The values below are calculated, not measured. They give the minimum direct gap, ionisation energy and electron affinity of 8 films with (10-10) faces, from LDA runs in CP2K 2026.2. Before these calculations, all structures had been relaxed with PBEsol.

```
crystal            crystal structure                    film  minimum direct gap (eV)  ionisation energy (eV)  electron affinity (eV)
ZnS(10-10)                    P6_3mc                  10.9 Å                      0.8                   5.103                     4.3
AlInO3(10-10)               P6_3/mmc                   8.5 Å                      1.4                   6.074                     4.8
Sc2Al3InN6(10-10)               P31m                   4.9 Å                      1.6                   4.569                     3.0
AlAs(10-10)                 wurtzite                  17.4 Å                      1.7                   5.399                     3.9
Zn2SeS(10-10)                 P6_3mc                   6.7 Å                      1.7                   5.673                     4.0
AlGa2N3(10-10)                     –  8 Å, Al at the surface                      1.9                   5.705                     3.9
MgO(10-10)                  P6_3/mmc                  12.1 Å                      3.1                   5.569                     2.5
KTlCl2(10-10)                  P-3m1                   7.5 Å                      3.6                   6.341                     2.8
```

The electron affinity and the minimum direct gap tend to move in opposite ways. A larger electron affinity usually comes with a smaller minimum direct gap. Among the departures from this tendency is AlAs(10-10). Its electron affinity of 3.9 eV exceeds the 3.0 eV of Sc2Al3InN6(10-10), whereas its minimum direct gap (1.7 eV) is larger than the 1.6 eV found for Sc2Al3InN6(10-10). The minimum direct gap ranges from 0.8 eV for ZnS(10-10) to 3.6 eV for KTlCl2(10-10).